# Table of minimum direct gaps for crystals that contain cadmium

We ran r2SCAN calculations in VASP for 9 crystals that contain cadmium. The table shows the resulting minimum direct gaps. The structures used here come from an earlier relaxation with r2SCAN+D3(BJ), which is another method. The column with mean atomic mass is not a result of the calculations. It follows directly from the formula.

```
crystal              mean atomic mass (u)  minimum direct gap (eV)
Na2CdCl2F2 (P4/mmm)                    38                    4.629
Cs2CdCl2F2 (P4/mmm)                    70                    4.501
ZnCdH4O4 (P2/m)                        25                    2.608
CdHg3O4 (Pm)                           97                    1.328
Rb2CdCl2F2 (P4/mmm)                    56                    4.655
K2CdCl2F2 (P4/mmm)                     43                    4.787
Mg2CdSn5O8 (Pm)                        55                    1.168
CdCl2 (R-3m)                           61                    4.316
Cd2SO4 (P2/c)                          46                    2.901
```

Of all crystals in the table, K2CdCl2F2 has the largest minimum direct gap (4.787 eV). Mg2CdSn5O8 has the smallest minimum direct gap (1.168 eV). We find no clear link between minimum direct gap and mean atomic mass in this data. Split the table into two groups. The 5 crystals that contain chlorine have a mean minimum direct gap of 4.578 eV. The rest have a mean of 2.001 eV. Going down a group gives this series: Na2CdCl2F2 4.629 eV, K2CdCl2F2 4.787 eV, Rb2CdCl2F2 4.655 eV, Cs2CdCl2F2 4.501 eV. The minimum direct gap shows no steady rise or fall.